# Calculated band gap, surface energy, electron affinity and mean nearest-neighbour distance of films that contain indium

We calculated the band gap, surface energy, electron affinity and mean nearest-neighbour distance of 11 films that contain indium with PBE, using VASP 6.6.1, and collect the results here.

| crystal | crystal structure | film | band gap (eV) | surface energy (J/m²) | electron affinity (eV) | mean nearest-neighbour distance (Å) |
|---|---|---|---|---|---|---|
| InN(10-10) | wurtzite | 12.4 Å | 0.231 | 1.2 | 4.910 | 2.135 |
| In2TeC(11-20) | R3m | 6.0 Å | 0.290 | 0.5 | 4.346 | 2.360 |
| Sc2Al2InN5(110) | C2/m | 8.8 Å | 0.627 | 1.9 | 2.826 | 1.976 |
| GaIn2P3(100) | I-4m2 | 6.1 Å | 0.543 | 0.7 | 4.642 | 2.479 |
| Sc2InN3(110) | I4/mmm | 9.2 Å | 1.047 | 0.9 | 3.022 | 2.220 |
| GaIn4As3P2(100) | Imm2 | 8.5 Å | 0.894 | 0.5 | 4.090 | 2.558 |
| InAlN2(11-20) | P3m1 | 5.0 Å | 0.653 | 1.5 | 4.441 | 1.915 |
| AlGaIn2Sb4(010) | Cm | 11.4 Å | 0.576 | 0.4 | 4.033 | 2.733 |
| In3AsP2(010) | Imm2 | 6.4 Å | 0.557 | 0.6 | 4.463 | 2.583 |
| AlIn2Sb3(100) | I-4m2 | 6.9 Å | 0.174 | 0.4 | 4.479 | 2.789 |
| Ga2InAsP2(100) | Imm2 | 4.0 Å | 1.776 | 0.5 | 3.597 | 2.378 |

- In general, crystals with a larger band gap have a smaller electron affinity, although the relation is only approximate.
- Compare GaIn4As3P2(100) and Sc2Al2InN5(110). The band gap is larger for GaIn4As3P2(100) (0.894 eV against 0.627 eV), but the electron affinity of GaIn4As3P2(100) is larger (4.090 eV against 2.826 eV), contrary to the trend.
- Averaged over the 3 crystals that contain arsenic, the band gap is 1.076 eV. For the rest of the table it is 0.518 eV.
- Of all the crystals listed, Ga2InAsP2(100) has the largest band gap (1.776 eV) and AlIn2Sb3(100) the smallest (0.174 eV).